## A data brief on crystals of space group R3: Young's modulus and formation energy

This brief collects calculated values of Young's modulus and formation energy for 9 crystals of space group R3. All calculations were done with LDA in the unnamed plane-wave code.

| crystal | Young's modulus (GPa) | formation energy (eV/atom) |
|---|---|---|
| Si11Ge | 152 | 0.01 |
| ScAlGa2Se6 | 72 | -0.82 |
| ScAlGa2S6 | 95 | -1.13 |
| NaTaNbCuO6 | 163 | -2.54 |
| Na2Li2TaNb3O12 | 178 | -2.87 |
| ScAlGa2O6 | 266 | -2.89 |
| Na2Li2Ta3NbO12 | 201 | -2.93 |
| ScAl2GaO6 | 286 | -3.20 |
| YSc2AlO6 | 219 | -3.70 |

The formation energy is highest for Si11Ge and lowest for YSc2AlO6, with values of 0.01 eV/atom and -3.70 eV/atom. In most cases, a crystal whose Young's modulus is higher has a lower formation energy. The trend does not hold for Si11Ge and ScAlGa2Se6. Although Si11Ge has a higher Young's modulus (152 GPa versus 72 GPa), its formation energy is higher, at 0.01 eV/atom compared with -0.82 eV/atom. Of the crystals listed, 6 contain oxygen. Their mean formation energy is -3.02 eV/atom, compared with -0.65 eV/atom for the others.